**Calculated formation energy, volume per atom, density of states near the Fermi level and Fermi velocity of crystals of two elements**

The following table covers 8 crystals of two elements. Their formation energy, volume per atom, density of states near the Fermi level and Fermi velocity are not measured values but results of rev-vdW-DF2 calculations that I carried out with VASP 6.6.1.

| crystal | structure | formation energy (eV/atom) | volume per atom (Å³) | DOS within 0.2 eV of the Fermi level (states/eV per atom) | mean Fermi velocity (×10⁵ m/s) |
|---|---|---|---|---|---|
| CoRh | WC type | 0.0666 | 12.52 | 1.25 | 3.336 |
| GaTe | zinc blende | −0.0178 | 35.54 | 0.88 | 4.105 |
| FeCl2 | R-3m | −0.8427 | 20.40 | 0.81 | 1.497 |
| NiHg2 | P4/mmm | 0.0751 | 19.71 | 0.56 | 5.573 |
| CuI2 | C2/m | −0.4058 | 30.84 | 0.54 | 4.791 |
| CuO | P4/nmm | −0.5464 | 11.82 | 0.49 | 4.840 |
| GaTe | NiAs type | −0.2184 | 25.82 | 0.29 | 8.845 |
| SnTe | NiAs type | −0.2548 | 32.78 | 0.16 | 5.981 |

GaTe (NiAs type) has the highest Fermi velocity in the table, at 8.845 ×10⁵ m/s, while FeCl2 has the lowest, at 1.497 ×10⁵ m/s. As a tendency, the density of states near the Fermi level and the Fermi velocity run in opposite directions: the crystals whose density of states near the Fermi level is higher mostly have a Fermi velocity that is lower.

CoRh does not fit this tendency: its density of states near the Fermi level is higher than that of FeCl2 (1.25 states/eV per atom against 0.81 states/eV per atom), yet its Fermi velocity is higher (3.336 ×10⁵ m/s against 1.497 ×10⁵ m/s). Of the crystals in the table, 3 contain tellurium. Their mean Fermi velocity is 6.310 ×10⁵ m/s, compared with 4.007 ×10⁵ m/s for the remaining ones.